Density of states near the Fermi level and Fermi velocity of crystals of two elements

I ran r2SCAN calculations in VASP for 10 crystals of two elements. The table gives their density of states near the Fermi level and Fermi velocity. Before these calculations, the structures were relaxed with PBEsol. The mean atomic mass was not calculated. It is read off from the formula of each crystal.

```
crystal     structure  DOS within 0.2 eV of the Fermi level (states/eV per atom)  mean atomic mass (u)  mean Fermi velocity (×10⁵ m/s)
ZrSe        NiAs type                                                      0.310                 85.10                            4.63
In2Au    antifluorite                                                      0.328                142.20                           12.02
TiN         NiAs type                                                      0.353                 30.94                            4.92
IrSn        NiAs type                                                      0.364                155.47                            8.36
WMo3             R-3m                                                      0.514                117.92                            8.16
Fe3Ni           Fm-3m                                                      0.687                 56.56                            3.37
TiZn3      Cu3Au type                                                      0.735                 61.00                            3.78
PtRu2       CdI2 type                                                      0.978                132.41                            5.48
CoSi2          P6/mmm                                                      0.981                 38.37                            3.12
Ti2V            P-6m2                                                      1.293                 48.89                            2.25
```

The highest Fermi velocity belongs to In2Au, with 12.02 ×10⁵ m/s. The lowest belongs to Ti2V, with 2.25 ×10⁵ m/s. Crystals with a higher mean atomic mass mostly have a higher Fermi velocity as well. It is a tendency, not a strict rule. Against this, Fe3Ni has a higher mean atomic mass than TiN (56.56 u against 30.94 u). Its Fermi velocity, 3.37 ×10⁵ m/s, is lower than that of TiN, 4.92 ×10⁵ m/s. 3 crystals in the table contain titanium. Their mean Fermi velocity is 3.65 ×10⁵ m/s, against 6.45 ×10⁵ m/s for the others.